## Crystals that contain germanium: band gap on the k-point mesh and maximum atomic spin moment

None of the values below were measured. The band gap on the k-point mesh and maximum atomic spin moment of these 11 crystals that contain germanium were calculated with r2SCAN in VASP 6.6.1. Before these calculations, the crystal structures had been relaxed with PBE+U. A gap below 0.1 eV counts as zero. Of all the numbers in the table, only the mean atomic mass is fixed by the formula instead of calculated.

```
crystal              mean atomic mass (u)  gap on the k-point mesh (eV)  max. spin moment of an atom (μB)
Zn7FeGe4O16 (P-1)                   37.86                          0.00                              3.69
Zn3FeGe2O8 (P2_1/c)                 37.52                          0.00                              3.66
MnFeGe2O6 (C2/c)                    35.20                          0.20                              4.54
FeNiGeO4 (Pnma)                     35.88                          0.25                              3.64
NaCoGeO4 (P6_222)                   31.22                          0.68                              3.01
SrVGeO4 (Pnma)                      39.31                          0.71                              2.62
K2Co3Ge5O14 (P-1)                   35.09                          1.06                              2.68
MgMnGe2O6 (C2/c)                    32.05                          1.13                              4.54
KCoGe2O6 (C2/c)                     33.93                          1.15                              3.03
Rb2Ni3Ge5O14 (P-1)                  38.92                          1.47                              1.69
RbFeGe3O8 (C2)                      37.48                          2.75                              4.05
```

Knowing the maximum atomic spin moment of a crystal here says little about its band gap on the k-point mesh.